This table gives calculated values of the formation energy and mean nearest-neighbour distance for 10 crystals of space group R-3m. The calculations used PBEsol as implemented in VASP. Mean atomic masses are given for reference. They follow from the chemical formulas and are not results of the calculations.

```
crystal         formation energy (eV/atom)  mean atomic mass (u)  mean nearest-neighbour distance (Å)
RbN3                               -0.2377                 31.87                               1.6353
Mg2Al3InO8                         -2.7674                 26.60                               1.9517
Ba2SrZr2Nb2O12                     -3.1707                 48.55                               2.1458
V2SiC                              -0.5213                 35.49                               2.1536
Hf8BN3O4                           -2.0858                 96.55                               2.2399
Fe2CoNi                             0.0529                 57.33                               2.4754
Al3Ni2                             -0.3543                 39.67                               2.4758
CuRh                                0.0800                 83.23                               2.5926
Zr2V3Ni                            -0.1390                 65.66                               2.6548
SrPbTe2                            -1.0283                137.50                               3.2603
```

The largest mean nearest-neighbour distance in the table belongs to SrPbTe2 (3.2603 Å), the smallest to RbN3 (1.6353 Å). On the whole, the mean atomic mass and the mean nearest-neighbour distance rise together: where the mean atomic mass is higher, the mean nearest-neighbour distance is mostly larger too. Hf8BN3O4 and Al3Ni2 go against this tendency. The mean atomic mass of Hf8BN3O4 is higher (96.55 u against 39.67 u), while its mean nearest-neighbour distance is smaller: 2.2399 Å against 2.4758 Å.